Calculated density and volume per atom of crystals of the Cu3Au type

The following table contains calculated density and volume per atom for 11 crystals of the Cu3Au type. The calculations used LDA as implemented in VASP. Values of the mean atomic mass were not calculated but follow from the composition stated in the formula.

| crystal | density (g/cm³) | volume per atom (Å³) | mean atomic mass (u) |
|---|---|---|---|
| ZrH3 | 5 | 7.23 | 24 |
| K3Li | 1 | 51.57 | 31 |
| Ca3Y | 2 | 35.63 | 52 |
| Sr3Ca | 3 | 45.82 | 76 |
| Sr3Ag | 4 | 36.19 | 93 |
| Zn3Re | 12 | 13.20 | 96 |
| RbAg3 | 8 | 21.41 | 102 |
| AlPt3 | 18 | 14.30 | 153 |
| ZrPt3 | 18 | 15.71 | 169 |
| AuRe3 | 21 | 14.64 | 189 |
| LaPb3 | 11 | 28.28 | 190 |

The volume per atom tends to fall as the density rises across the table. ZrPt3 and ZrH3 are one exception. ZrPt3 has the higher density of the two, 18 g/cm³ compared with 5 g/cm³, while its volume per atom, 15.71 Å³, is larger than that of ZrH3, 7.23 Å³.

Density is the ratio of mean atomic mass to volume per atom, so the heavier atoms of ZrPt3 (mean mass 169 u, against 24 u for ZrH3) make it the denser crystal in spite of its larger volume per atom. Of the crystals listed, K3Li has the largest volume per atom (51.57 Å³) and ZrH3 the smallest (7.23 Å³).